### Table of band gaps for crystals that contain barium

The following table covers 9 crystals that contain barium. Their band gaps are not measured values but results of r2SCAN+D3(BJ) calculations that I carried out with GPAW. All structures had first been relaxed using PBEsol. The mean atomic mass is fixed by the formula of each crystal and is therefore not a calculated result.

```
crystal	mean atomic mass (u)	band gap (eV)
BaO2 (I4/mmm)	56	2.6
Ba2SO (P4/mmm)	81	1.9
BaS2 (I4/mmm)	67	1.5
BaZn2As2 (I4/mmm)	84	0.0
BaSe2 (I4/mmm)	98	1.3
BaGe3 (P6_3/mmc)	89	0.0
BaSrCl4 (P4/mmm)	61	5.6
Ba3Al3SiGe2H3 (R3)	56	0.9
BaSrSi4 (P2/m)	56	0.0
```

The mean atomic mass does not follow the band gap in any evident way here.